### Crystals that contain lithium compared by minimum direct gap and formation energy

For 15 crystals that contain lithium the table gives minimum direct gap and formation energy. The numbers were calculated with PBEsol, run in Quantum ESPRESSO. Unlike the other columns, the mean atomic mass is fixed by the formula rather than calculated.

| crystal | structure | minimum direct gap (eV) | mean atomic mass (u) | formation energy (eV/atom) |
|---|---|---|---|---|
| LiHf2InO6 | Pmm2 | 2.305 | 57 | -2.653 |
| LiNbO3 | Pnma | 2.619 | 30 | -2.622 |
| Li8TiSnO8 | Amm2 | 3.429 | 19 | -2.182 |
| LiZnPO4 | Pnma | 4.187 | 24 | -2.179 |
| LiLaSn2O6 | I-42m | 2.194 | 48 | -2.150 |
| Li2NbAsO6 | R3 | 3.061 | 28 | -2.084 |
| Li2MoSnO6 | R3 | 2.218 | 32 | -1.946 |
| LiI | zinc blende | 4.320 | 67 | -1.381 |
| Li2CuBr3 | P-3m1 | 2.038 | 53 | -1.166 |
| NaLiZnS2 | I-4m2 | 2.074 | 32 | -1.038 |
| Li5BiO | F-43m | 0.177 | 37 | -0.901 |
| Li2Ag2I2O | I4/mmm | 2.044 | 71 | -0.840 |
| LiMgN | P4_2/mmc | 2.138 | 15 | -0.651 |
| K2LiAs | P6_3/mmc | 0.438 | 40 | -0.417 |
| K3LiGe4 | Pnma | 1.126 | 52 | -0.257 |

The largest minimum direct gap belongs to LiI, at 4.320 eV, and the smallest minimum direct gap to Li5BiO, at 0.177 eV. Minimum direct gap and formation energy roughly move against each other: where the minimum direct gap is larger, the formation energy is mostly lower. Compare LiI and LiHf2InO6. The minimum direct gap of LiI is larger (4.320 eV against 2.305 eV), but its formation energy is higher (-1.381 eV/atom against -2.653 eV/atom).